Crystals that contain antimony, formation energy, maximum zone-centre phonon frequency without LO shift and density

This entry lists 9 crystals that contain antimony together with their formation energy, maximum zone-centre phonon frequency without LO shift and density, which I obtained from LDA calculations in CP2K 2026.2.

| crystal | formation energy (eV/atom) | max. phonon at Γ, no LO shift (cm⁻¹) | density (g/cm³) |
|---|---|---|---|
| BiSb3Se6 (R3m) | -0.2541 | 206 | 6.696 |
| Al2SbP (R-3m) | -0.1888 | 313 | 4.532 |
| AlSb2P3 (P-3m1) | -0.0117 | 273 | 5.174 |
| BSbP2 (P-3m1) | 0.0455 | 812 | 4.787 |
| SbAs2Te2S (P-3m1) | 0.0712 | 205 | 6.457 |
| FeNiSb (half-Heusler) | 0.1168 | 245 | 8.372 |
| BSbAs2 (P-3m1) | 0.2749 | 805 | 6.312 |
| BSbN2 (P-3m1) | 0.3284 | 761 | 4.858 |
| BSb (P6_3/mmc) | 0.8891 | 732 | 4.908 |

Crystals with a higher maximum zone-centre phonon frequency without LO shift mostly have a lower density, though not without exceptions. Compare BSbAs2 with Al2SbP: the first has the higher maximum zone-centre phonon frequency without LO shift (805 cm⁻¹ against 313 cm⁻¹) and still the higher density (6.312 g/cm³ against 4.532 g/cm³). Another case that does not fit is FeNiSb compared with SbAs2Te2S. The maximum zone-centre phonon frequency without LO shift of FeNiSb is higher (245 cm⁻¹ for FeNiSb, 205 cm⁻¹ for SbAs2Te2S), while its density is higher (8.372 g/cm³ for FeNiSb, 6.457 g/cm³ for SbAs2Te2S). BSbP2 has the highest maximum zone-centre phonon frequency without LO shift in the table, 812 cm⁻¹, and SbAs2Te2S the lowest, 205 cm⁻¹. The series BSbN2 761 cm⁻¹, BSbP2 812 cm⁻¹, BSbAs2 805 cm⁻¹ shows no consistent direction in the maximum zone-centre phonon frequency without LO shift. The 4 crystals that contain boron have a mean maximum zone-centre phonon frequency without LO shift of 778 cm⁻¹, the others one of 248 cm⁻¹.